# Data set on point defects in crystals that contain hafnium, with gap between filled and empty levels and maximum atomic spin moment

The table lists gap between filled and empty levels and maximum atomic spin moment for 9 point defects in crystals that contain hafnium, all calculated with PBE in SIESTA 5.4.2.

| crystal | crystal structure | defect | gap between filled and empty levels (eV) | max. spin moment of an atom (μB) |
|---|---|---|---|---|
| ZrHfO4 | Cmmm | Zr vacancy, cell of 23 atoms | 0.0 | 0.71 |
| HfZn2O4 | spinel | Y-doped, cell of 28 atoms | 0.0 | 0.12 |
| ZrHf3O8 | I-42m | Hf vacancy (site 2 of 2), cell of 23 atoms | 0.0 | 0.69 |
| HfZn2SnO6 | R3 | Zn vacancy (site 2 of 2), cell of 39 atoms | 0.1 | 0.23 |
| HfO2 | P2_1/c | 12.5% Nb | 0.2 | 0.74 |
| Ca2ZrHfS6 | R3 | As-doped, cell of 30 atoms | 0.2 | 0.58 |
| Zr3HfO8 | I-42m | 8.33% Bi | 0.3 | 0.15 |
| HfSn3O8 | P2/m | 12.5% N | 0.8 | 0.90 |
| Zr2HfTiO8 | Pm | H interstitial, cell of 25 atoms | 1.1 | 0.36 |

The data gave no sign of a clear link between gap between filled and empty levels and maximum atomic spin moment.